# Calculated mean nearest-neighbour distance, minimum direct gap and formation energy for crystals of space group C2/m

Here we look at 18 crystals of space group C2/m. For each one the table gives mean nearest-neighbour distance, minimum direct gap and formation energy, calculated with r2SCAN using VASP 6.6.1.

```
crystal	mean nearest-neighbour distance (Å)	minimum direct gap (eV)	formation energy (eV/atom)
Cu7AgO4	1.8619	0.685	-0.48
SiC	1.7604	1.258	0.21
Si3Sn	2.4049	0.754	0.10
Zn2GePb2O8	1.9606	0.880	-1.26
La2YAlO6	2.0460	4.718	-3.68
Sr2AgAuO4	2.1701	1.812	-1.73
La4SiO8	2.1274	3.224	-3.35
ThCN	1.9955	2.126	-1.22
Pb4Te3Se	3.1766	0.994	-0.55
Sc5Al2N7	2.1135	1.362	-1.90
Hg2Pb3Se5	2.9270	0.477	-0.43
ZrGe3O8	1.9095	2.657	-2.26
Hf2Zn2GeO8	1.9562	3.341	-2.58
Sc2Ge2O7	1.8086	5.102	-2.79
LaScO3	2.1111	3.579	-3.78
ZrRuN2	2.1590	0.756	-0.97
RbSb2	3.1768	0.920	-0.42
TaSeN	2.1163	1.030	-0.86
```

Most crystals with a larger minimum direct gap have a lower formation energy. This is a tendency, not a strict rule. The tendency does not hold everywhere. Take SiC and ZrRuN2. The minimum direct gap of SiC is 1.258 eV and that of ZrRuN2 is 0.756 eV, so SiC has the larger minimum direct gap. Even so, the formation energy of SiC is higher than that of ZrRuN2, 0.21 eV/atom compared with -0.97 eV/atom. For the formation energy, the two ends of the range are SiC and LaScO3. SiC sits at the top with 0.21 eV/atom, and LaScO3 sits at the bottom with -3.78 eV/atom. Of the crystals in the table, 3 contain lanthanum. These have a mean formation energy of -3.60 eV/atom. The other crystals have a mean of -1.14 eV/atom.